The table contains 12 point defects in crystals that contain lithium together with their density of states near the Fermi level and defect formation energy, which were calculated with PBEsol in GPAW.

| crystal | crystal structure | defect | DOS within 0.4 eV of the Fermi level (states/eV per atom) | defect formation energy (eV) |
|---|---|---|---|---|
| LiTi2S4 | spinel | Ti vacancy, cell of 27 atoms | 0.14 | 4.39 |
| Li4InAg2Bi | R3m | Bi-on-Li antisite (site 4 of 4), cell of 32 atoms | 0.24 | 1.22 |
| Li2AgSn | Heusler | Ag vacancy, cell of 31 atoms | 0.31 | 0.64 |
| LiHg | CsCl type | Li-on-Hg antisite, cell of 32 atoms | 0.32 | 1.26 |
| Li2AlAg | F-43m | Ag-on-Al antisite, cell of 32 atoms | 0.32 | 0.35 |
| Li2InIr | F-43m | In vacancy, cell of 31 atoms | 0.33 | 2.82 |
| Li2Mg3Au | P-3m1 | Mg vacancy (14-fold site), cell of 35 atoms | 0.37 | 0.75 |
| Li6ZnAg | R-3m | Ag-on-Zn antisite, cell of 32 atoms | 0.41 | -0.23 |
| Li11Mg | P-6m2 | B interstitial, cell of 49 atoms | 0.44 | 1.67 |
| Li | R-3m | Li interstitial, cell of 49 atoms | 0.44 | 0.65 |
| LiMgPt4 | P-6 | Mg-on-Li antisite, cell of 36 atoms | 0.50 | -0.35 |
| LiCoAs | P4/nmm | C interstitial, cell of 25 atoms | 0.58 | 2.18 |

The C interstitial in LiCoAs had the highest density of states near the Fermi level of all the crystals, 0.58 states/eV per atom, whereas the density of states near the Fermi level of the Ti vacancy in LiTi2S4 was the lowest, 0.14 states/eV per atom. No clear relation between density of states near the Fermi level and defect formation energy could be seen in this table. Only neutral defects were considered, with energies given relative to exchanging atoms with the pure elements.